Table of minimum optical phonon frequency, Young's modulus and bulk modulus for crystals that contain silicon

For 9 crystals that contain silicon I ran r2SCAN calculations in VASP 6.6.1 to get the minimum optical phonon frequency, Young's modulus and bulk modulus. The values are in the table.

| crystal | structure | min. optical phonon at Γ (cm⁻¹) | Young's modulus (GPa) | bulk modulus (GPa) |
|---|---|---|---|---|
| SiO2 | P4_12_12 | 50.9 | 63.9 | 14 |
| Si2Sn | I-4m2 | 70.4 | 119.4 | 73 |
| Si6SnPb | R3m | 63.3 | 116.5 | 74 |
| Si7Sn | I-42m | 117.4 | 148.1 | 88 |
| Si3Ge | C2/m | 100.3 | 160.6 | 92 |
| VNiSi | half-Heusler | 273.6 | 172.9 | 191 |
| Mg2SiO4 | spinel | 213.3 | 322.7 | 196 |
| CrSi2 | P6_422 | 210.5 | 418.2 | 220 |
| WSi2 | P6_222 | 161.5 | 401.9 | 238 |

I get the lowest minimum optical phonon frequency for SiO2 (50.9 cm⁻¹) and the highest minimum optical phonon frequency for VNiSi (273.6 cm⁻¹). On the whole the minimum optical phonon frequency goes up with the Young's modulus, with some exceptions. CrSi2 and VNiSi do not fit the trend: Young's modulus 418.2 GPa against 172.9 GPa, yet minimum optical phonon frequency 210.5 cm⁻¹ against 273.6 cm⁻¹, so the minimum optical phonon frequency of CrSi2 is lower. I split the table: the 3 crystals that contain tin average 83.7 cm⁻¹ in minimum optical phonon frequency, the remaining ones 168.3 cm⁻¹.